This table collects calculated band gap and effective electron mass for 6 crystals that contain tin, obtained with LDA as implemented in SIESTA. Geometries come from an earlier relaxation with PBE.

```
crystal    structure  band gap (eV)  electron mass (mₑ)
WSnO5           I4mm          1.696               0.916
TiSnPb2O6     P4/mmm          1.768               0.709
Ge2SnO6         C222          2.220               0.610
Ag2SnCl6      P4/mnc          1.052               0.415
SrCaSn2O6     P4/mmm          0.728               0.162
Ge3Sn3N8         P-6          0.567               0.153
```

At 2.220 eV, the band gap of Ge2SnO6 is the largest in the table, while Ge3Sn3N8 has the smallest, 0.567 eV. In general, a larger effective electron mass goes with a larger band gap in this table, though not in every case. For WSnO5 and Ge2SnO6, the tendency is reversed. Although WSnO5 has the larger effective electron mass (0.916 mₑ against 0.610 mₑ), its band gap of 1.696 eV is smaller than that of Ge2SnO6, 2.220 eV.